Computed band gap, mean nearest-neighbour distance and density of crystals that contain lead

Calculations with HSE06 in the unnamed plane-wave code supplied the band gap, mean nearest-neighbour distance and density shown for the 13 crystals that contain lead in this table. Unlike the other columns, the mean atomic mass comes from the formula alone and not from the calculations.

```
crystal     structure  band gap (eV)  mean nearest-neighbour distance (Å)  mean atomic mass (u)  density (g/cm³)
PbTiO3           P4mm           3.21                                 1.97                 60.61              7.4
Ti2Pb2O5       P4/mmm           0.00                                 2.13                 65.57              7.8
SiPbP2          I-42d           0.32                                 2.42                 74.31              5.5
SnPbO3            R3m           2.63                                 2.11                 74.78              9.0
SrPbO2          P-3m1           1.62                                 2.57                 81.70              7.9
Sn5PbS6          C2/m           0.00                                 2.86                 82.76              5.6
Cd3PbS4         Pm-3m           0.00                                 2.80                 84.08              6.4
FeCo2Pb       Heusler           0.00                                 2.66                 95.23             11.0
SrPb3O4          I4mm           2.77                                 2.31                 96.65              7.4
Cu2HgPbTe4      I-42m           0.00                                 2.67                130.66              7.0
FePb           P6/mmm           0.00                                 2.82                131.52             10.1
Hg3PbSe4        P-43m           0.78                                 2.72                140.61              7.3
PbTe        CsCl type           0.00                                 3.44                167.40              8.9
```

At 3.44 Å, the mean nearest-neighbour distance of PbTe is the largest listed, whereas that of PbTiO3, at 1.97 Å, is the smallest. As a rule, though with exceptions, a crystal whose mean atomic mass is higher also has a larger mean nearest-neighbour distance.

Compare Cu2HgPbTe4 with Sn5PbS6. The former has the higher mean atomic mass, 130.66 u against 82.76 u, but its mean nearest-neighbour distance is smaller, 2.67 Å against 2.86 Å. The same pattern is broken again by SrPb3O4 and SrPbO2. Here SrPb3O4 shows the higher mean atomic mass (96.65 u, while SrPbO2 has 81.70 u), and still the mean nearest-neighbour distance of SrPb3O4, 2.31 Å, is smaller than the 2.57 Å of SrPbO2.